# Calculated formation energy, Young's modulus, density and bulk modulus for crystals that contain lead

Using MACE 0.3.16 at the MACE-MPA-0 level, we computed the formation energy, Young's modulus, density and bulk modulus of 17 crystals that contain lead. The table collects these results.

| crystal | structure | formation energy (eV/atom) | Young's modulus (GPa) | density (g/cm³) | bulk modulus (GPa) |
|---|---|---|---|---|---|
| SiGeSnPb2C3 | Pmm2 | 0.78 | 91 | 7.5 | 87.02 |
| Co6PbSb | P4/mmm | 0.28 | 149 | 10.7 | 161.85 |
| Si5Sn2Pb | Cm | 0.21 | 52 | 4.6 | 55.20 |
| Ru2SiPb | P2_1 | 0.05 | 143 | 10.9 | 144.72 |
| Nb6InPb | Pm-3 | 0.04 | 150 | 9.5 | 124.43 |
| LaPbB12 | P4/mmm | −0.24 | 236 | 5.4 | 183.88 |
| Sn3PbS4 | R-3m | −0.44 | 58 | 5.6 | 54.55 |
| ZnPb3Se2S2 | Cm | −0.49 | 14 | 5.7 | 17.94 |
| MgSnPbTe3 | P3m1 | −0.51 | 54 | 6.4 | 40.32 |
| Si4GePbN8 | Pm | −0.52 | 176 | 5.0 | 141.47 |
| Pb2SeS | Fd-3m | −0.56 | 58 | 7.6 | 46.36 |
| Pb2SeS | P2_1/m | −0.56 | 59 | 7.6 | 46.23 |
| InPbO2 | P4/mmm | −1.00 | 78 | 8.6 | 69.36 |
| RuPbO4 | Cmmm | −1.02 | 122 | 7.8 | 105.69 |
| CsPbI2Cl | P4/mmm | −1.32 | 19 | 4.4 | 17.28 |
| SnPb5O8 | P4_22_12 | −1.37 | 41 | 8.0 | 44.67 |
| Ba4Zr5PbO15 | P4/mmm | −3.21 | 208 | 6.3 | 152.35 |

Compare the Young's modulus with the bulk modulus: where one is higher, the other is usually higher too. The tendency does not hold for Pb2SeS (P2_1/m) and Si5Sn2Pb. The Young's modulus of Pb2SeS (P2_1/m) is higher, 59 GPa against 52 GPa, but its bulk modulus, 46.23 GPa, is lower than that of Si5Sn2Pb, 55.20 GPa.

Another case that goes against the trend involves Nb6InPb and Ru2SiPb. Although the Young's modulus of Nb6InPb (150 GPa) is higher than that of Ru2SiPb (143 GPa), the bulk modulus of Nb6InPb (124.43 GPa) is lower than that of Ru2SiPb (144.72 GPa). The 3 crystals that contain selenium have a mean bulk modulus of 36.84 GPa, the others one of 98.77 GPa. No crystal in the table exceeds LaPbB12 in bulk modulus (183.88 GPa), and none falls below CsPbI2Cl (17.28 GPa).